## Band gap, volume per atom and density for a set of crystals that contain magnesium

The following table collects the calculated band gap, volume per atom and density of 9 crystals that contain magnesium. The calculations were carried out in VASP 6.6.1 at the PBEsol0 level.

```
crystal    structure  band gap (eV)  volume per atom (Å³)  density (g/cm³)
Mg2ZnO3       I4/mmm          5.061                 9.243             4.85
Mg3CdS4        P-43m          4.415                22.794             2.86
MgSiAs2        I-42d          2.328                22.859             3.67
MgO        rock salt          7.428                 9.084             3.68
Mg2CdO3       I4/mmm          3.450                10.622             5.45
MgZnO2        P4/mmm          4.215                 9.328             5.42
MgCd3S4        P-43m          3.263                23.997             4.24
MgS      zinc blende          5.162                22.247             2.10
MgCdS2         P-4m2          3.779                23.380             3.57
```

With respect to the volume per atom, the extremes are MgCd3S4 at 23.997 Å³ and MgO at 9.084 Å³. A larger band gap goes, as a rule, with a smaller volume per atom. An exception is Mg3CdS4 compared with Mg2CdO3. Although Mg3CdS4 has the larger band gap, 4.415 eV against 3.450 eV, its volume per atom of 22.794 Å³ is larger than the 10.622 Å³ of Mg2CdO3. Averaged over the 4 crystals that contain oxygen, the volume per atom is 9.569 Å³, compared with 23.055 Å³ for the others. For Mg2ZnO3 and MgS, nearly equal values of band gap (5.061 eV, 5.162 eV) are accompanied by clearly different values of volume per atom (9.243 Å³, 22.247 Å³).